**Maximum zone-centre phonon frequency without LO shift and mean nearest-neighbour distance across crystals that contain niobium**

So we have 10 crystals that contain niobium. For each, the table shows the maximum zone-centre phonon frequency without LO shift and mean nearest-neighbour distance, calculated with PET-OMat-S. The code was UPET 0.3.1.

| crystal | max. phonon at Γ, no LO shift (cm⁻¹) | mean nearest-neighbour distance (Å) |
|---|---|---|
| NbWSi4 (C2/m) | 392.69 | 2.647 |
| ScNb2GaO8 (C222) | 881.77 | 1.978 |
| HfNb3O8 (C222) | 748.42 | 2.046 |
| NbRu2 (cubic Laves) | 284.37 | 2.700 |
| ZrNb2Cr2N5 (Imm2) | 567.81 | 2.126 |
| Nb2W3C2N3 (Pm) | 666.57 | 2.207 |
| TaNb5P6 (R3) | 415.66 | 2.429 |
| LiNbO3 (cubic perovskite) | 530.83 | 2.159 |
| TiTa2NbO8 (Imm2) | 700.50 | 2.003 |
| Nb6AlIn (Pm-3) | 266.71 | 2.646 |

Put the maximum zone-centre phonon frequency without LO shift next to the mean nearest-neighbour distance. Mostly, when one goes up, the other goes down. Here's an exception. The maximum zone-centre phonon frequency without LO shift of NbWSi4, 392.69 cm⁻¹, is higher than the 266.71 cm⁻¹ of Nb6AlIn. Even so, the mean nearest-neighbour distance of NbWSi4 is larger: 2.647 Å, where Nb6AlIn has 2.646 Å. Mean maximum zone-centre phonon frequency without LO shift: 715.38 cm⁻¹ for the 4 crystals that contain oxygen, 432.30 cm⁻¹ for the others. The maximum zone-centre phonon frequency without LO shift runs from 266.71 cm⁻¹ for Nb6AlIn up to 881.77 cm⁻¹ for ScNb2GaO8.